The table lists 8 point defects in crystals that contain oxygen. For each, it gives the defect formation energy and gap between filled and empty levels. The values were calculated with PBEsol in the unnamed plane-wave code.

```json
[
  {"crystal": "InCu7O4", "crystal structure": "C2/m", "defect": "Cu vacancy (site 4 of 4), cell of 23 atoms", "defect formation energy (eV)": 0.40, "gap between filled and empty levels (eV)": 0.000},
  {"crystal": "ZrHf3O8", "crystal structure": "Pmm2", "defect": "Hf vacancy (site 1 of 2), cell of 23 atoms", "defect formation energy (eV)": 16.58, "gap between filled and empty levels (eV)": 0.000},
  {"crystal": "Sc2AlGaO6", "crystal structure": "Cm", "defect": "O vacancy (next to 2 Al and 1 Sc), cell of 29 atoms", "defect formation energy (eV)": 5.74, "gap between filled and empty levels (eV)": 0.958},
  {"crystal": "AlGaCu2O4", "crystal structure": "C2/m", "defect": "H interstitial, +2.4% biaxial strain in the (10-10) plane, cell of 33 atoms", "defect formation energy (eV)": 0.59, "gap between filled and empty levels (eV)": 0.000},
  {"crystal": "LaGaO3", "crystal structure": "Imma", "defect": "Ga-on-La antisite, cell of 30 atoms", "defect formation energy (eV)": 6.08, "gap between filled and empty levels (eV)": 2.517},
  {"crystal": "ZrHfO4", "crystal structure": "I4_1/a", "defect": "Hf vacancy, cell of 23 atoms", "defect formation energy (eV)": 16.64, "gap between filled and empty levels (eV)": 0.000},
  {"crystal": "Na3VO4", "crystal structure": "I-42m", "defect": "O vacancy, cell of 31 atoms", "defect formation energy (eV)": 5.10, "gap between filled and empty levels (eV)": 1.617},
  {"crystal": "Mg6NiO8", "crystal structure": "Fm-3m", "defect": "Ni-on-Mg antisite, cell of 30 atoms", "defect formation energy (eV)": 4.32, "gap between filled and empty levels (eV)": 0.244}
]
```

The Hf vacancy in ZrHfO4 had the highest defect formation energy in the table, 16.64 eV. The Cu vacancy in InCu7O4 had the lowest, 0.40 eV. Knowing the defect formation energy did not help to predict the gap between filled and empty levels here. The two were not clearly related.